## Calculated substitution energy and density of states near the Fermi level of tin-doped crystals

This table contains 13 tin-doped crystals. Their substitution energy and density of states near the Fermi level were computed in GPAW with LDA.

```
crystal    crystal structure                                                                defect  substitution energy (eV)  DOS within 0.4 eV of the Fermi level (states/eV per atom)
W2Si3Ge               I4_1md                                            Sn-doped, cell of 24 atoms                       1.9                                                       0.17
Si6Ge5C                   Cm                                            Sn-doped, cell of 36 atoms                       0.5                                                       0.10
Ga3Sb2As                P3m1    Sn-doped, +3% biaxial strain in the (0001) plane, cell of 24 atoms                       0.7                                                       0.15
TiTaAl6                 Cmmm   Sn-doped, +1.5% biaxial strain in the (001) plane, cell of 32 atoms                       0.7                                                       0.29
AlInSbAs                P3m1                                            Sn-doped, cell of 36 atoms                       0.5                                                       0.11
AlCu6Ir                 R-3m                                            Sn-doped, cell of 32 atoms                       1.0                                                       0.49
Y2Ti2SiGe               P4mm                                            Sn-doped, cell of 24 atoms                       0.6                                                       1.07
GaInSbAs                 R3m  Sn-doped, +1.5% biaxial strain in the (0001) plane, cell of 28 atoms                       0.4                                                       0.16
Co3NiSi8               Pm-3m                                            Sn-doped, cell of 24 atoms                       1.6                                                       0.26
CoNiSi4                 R-3m                                            Sn-doped, cell of 24 atoms                       1.7                                                       0.20
La3Si3Sb               P-6m2                                            Sn-doped, cell of 28 atoms                       0.1                                                       0.53
Li5InTl                  R3m                                            Sn-doped, cell of 28 atoms                      -0.6                                                       0.31
Al3Rh2Ir                Cmmm                                            Sn-doped, cell of 24 atoms                       2.3                                                       0.37
```

In this set, the substitution energy and the density of states near the Fermi level appear to be unrelated. Of all entries, Sn-doped Y2Ti2SiGe has the highest density of states near the Fermi level, at 1.07 states/eV per atom, while Sn-doped Si6Ge5C has the lowest, at 0.10 states/eV per atom. Among the crystals, 3 contain arsenic. Their mean density of states near the Fermi level is 0.14 states/eV per atom, against 0.38 states/eV per atom for the remainder. Neutral defects are considered throughout, with energies referred to the pure elements as the source and sink of the exchanged atoms.